Calculated formation energy, volume per atom and density of crystals of space group Pm

The following table contains formation energy, volume per atom and density for 20 crystals of space group Pm. The values were calculated with SIESTA at the revPBE level. No calculation is required for the mean atomic mass, which is determined by the formula.

| crystal | formation energy (eV/atom) | volume per atom (Å³) | mean atomic mass (u) | density (g/cm³) |
|---|---|---|---|---|
| Ir4Si3Ge | −0.558 | 14.99 | 115.72 | 12.818 |
| Pt4Si3Ge | −0.577 | 16.08 | 117.15 | 12.102 |
| PdIr3Si3Ge | −0.577 | 15.27 | 105.00 | 11.420 |
| NiPt3Si4 | −0.577 | 14.84 | 94.53 | 10.581 |
| Ni2Pt2Si3Ge | −0.464 | 14.50 | 83.05 | 9.511 |
| Ni3Ag2PdSn2 | −0.018 | 16.09 | 91.96 | 9.493 |
| Ni2PtIrSi4 | −0.562 | 13.90 | 77.13 | 9.217 |
| Ni3PdGe4 | −0.252 | 14.86 | 71.63 | 8.005 |
| Pd4Si3Ge | −0.461 | 15.80 | 72.82 | 7.651 |
| Al3In3Co2CuAu | −0.087 | 18.01 | 80.38 | 7.410 |
| Co3PdSi2Ge2 | −0.283 | 13.62 | 60.58 | 7.386 |
| NiRu3Si4 | −0.524 | 13.56 | 59.28 | 7.262 |
| Co4Si3Ge | −0.358 | 12.30 | 49.08 | 6.627 |
| Al3In3Co2Cu2 | −0.082 | 17.05 | 67.04 | 6.531 |
| Co3PdSi4 | −0.439 | 12.77 | 49.44 | 6.427 |
| Ni4Si3Ge | −0.390 | 12.79 | 48.96 | 6.355 |
| Ni3PdSi4 | −0.431 | 13.21 | 49.35 | 6.206 |
| Ba2VSbO6 | −2.280 | 19.07 | 54.34 | 4.732 |
| ZrTi2NiSi4 | −0.534 | 15.91 | 44.75 | 4.671 |
| Ta3VS10 | −0.662 | 23.93 | 65.31 | 4.532 |

Crystals with a higher density tend to have a higher mean atomic mass as well. Against this trend, the mean atomic mass of Co4Si3Ge (49.08 u) is lower than that of Ta3VS10 (65.31 u), even though the density of Co4Si3Ge (6.627 g/cm³) is higher than that of Ta3VS10 (4.532 g/cm³). That Ta3VS10 is less dense than Co4Si3Ge in spite of its heavier atoms is due to the space those atoms occupy. The volume per atom is 23.93 Å³, compared with 12.30 Å³ for Co4Si3Ge, and since density is the mean atomic mass divided by the volume per atom, this is sufficient to make Ta3VS10 the less dense crystal. Volumes obtained with revPBE are usually slightly larger than measured ones, and densities are therefore slightly too low.